This table gives calculated values of the maximum atomic spin moment and degree of spin polarisation near the Fermi level for 6 crystals that contain boron. The calculations used LDA as implemented in GPAW 26.7.0. The calculations start from structures that had already been relaxed with PBE.

```json
[
  {"crystal": "CoNiB2", "structure": "P4/mmm", "max. spin moment of an atom (μB)": 0.398, "degree of spin polarisation (%)": 8.65},
  {"crystal": "Zr2CrB2", "structure": "P4/mbm", "max. spin moment of an atom (μB)": 0.241, "degree of spin polarisation (%)": 12.11},
  {"crystal": "CoNi3B2", "structure": "Fmm2", "max. spin moment of an atom (μB)": 0.490, "degree of spin polarisation (%)": 14.07},
  {"crystal": "VGe2B", "structure": "R3m", "max. spin moment of an atom (μB)": 2.039, "degree of spin polarisation (%)": 15.13},
  {"crystal": "FeCoB2", "structure": "Amm2", "max. spin moment of an atom (μB)": 0.834, "degree of spin polarisation (%)": 31.95},
  {"crystal": "MnCoB2", "structure": "Pmn2_1", "max. spin moment of an atom (μB)": 1.574, "degree of spin polarisation (%)": 39.76}
]
```

On the whole, the degree of spin polarisation near the Fermi level and the maximum atomic spin moment rise together: where the degree of spin polarisation near the Fermi level is higher, the maximum atomic spin moment is mostly larger too. Zr2CrB2 and CoNiB2 go against this tendency. The degree of spin polarisation near the Fermi level of Zr2CrB2 is higher (12.11 % against 8.65 %), while its maximum atomic spin moment is smaller: 0.241 μB against 0.398 μB.